### Calculated surface energy and mean nearest-neighbour distance of films with (10-10) faces

Here we compare 14 films with (10-10) faces in terms of their surface energy and mean nearest-neighbour distance. The values were computed with PET-OMat-S, using UPET 0.3.1.

| crystal | crystal structure | film | surface energy (J/m²) | mean nearest-neighbour distance (Å) |
|---|---|---|---|---|
| LiC6(10-10) | P6/mmm | 14.9 Å | 3.8 | 1.5314 |
| Nb6C5N(10-10) | P-31m | 13.8 Å | 3.0 | 2.1781 |
| Ta2VC3(10-10) | P-3m1 | 5.4 Å | 3.0 | 2.0145 |
| Al5GaN6(10-10) | P31m | 4.7 Å | 2.3 | 1.8380 |
| PtRh(10-10) | R-3m | 4.7 Å | 1.9 | 2.5906 |
| Zr2AlN(10-10) | P6_3/mmc | 8.5 Å | 1.9 | 2.3704 |
| ScMn2(10-10) | P6_3/mmc | 4.2 Å | 1.7 | 2.4815 |
| LiZrTa(10-10) | P6_3/mmc | 16.5 Å | 1.4 | 2.7352 |
| Mg2Zn3CdO6(10-10) | P31m | 9.9 Å | 1.1 | 1.9685 |
| AlP(10-10) | wurtzite | 16.7 Å | 0.8 | 2.3539 |
| CaCdPb(10-10) | P-62m | 13.3 Å | 0.6 | 3.1240 |
| GaSn(10-10) | NiAs type | 7.6 Å | 0.4 | 2.7896 |
| InAs(10-10) | wurtzite | 14.9 Å | 0.4 | 2.6559 |
| CdTe(10-10) | wurtzite | 11.9 Å | 0.2 | 2.8182 |

On the whole, the mean nearest-neighbour distance is smaller in crystals whose surface energy is higher, although not in every case. The tendency breaks down for PtRh(10-10) and Mg2Zn3CdO6(10-10): PtRh(10-10) has the higher surface energy of the two (1.9 J/m² against 1.1 J/m²), yet its mean nearest-neighbour distance (2.5906 Å) is larger than that of Mg2Zn3CdO6(10-10) (1.9685 Å). The pair of ScMn2(10-10) and AlP(10-10) also runs against the trend. The surface energy of ScMn2(10-10) is higher, at 1.7 J/m² compared with 0.8 J/m² for AlP(10-10), but its mean nearest-neighbour distance of 2.4815 Å is larger than the 2.3539 Å found for AlP(10-10). The surface energy spans a range from 0.2 J/m² for CdTe(10-10) to 3.8 J/m² for LiC6(10-10). The 3 crystals that contain carbon have a mean surface energy of 3.3 J/m², the others one of 1.2 J/m².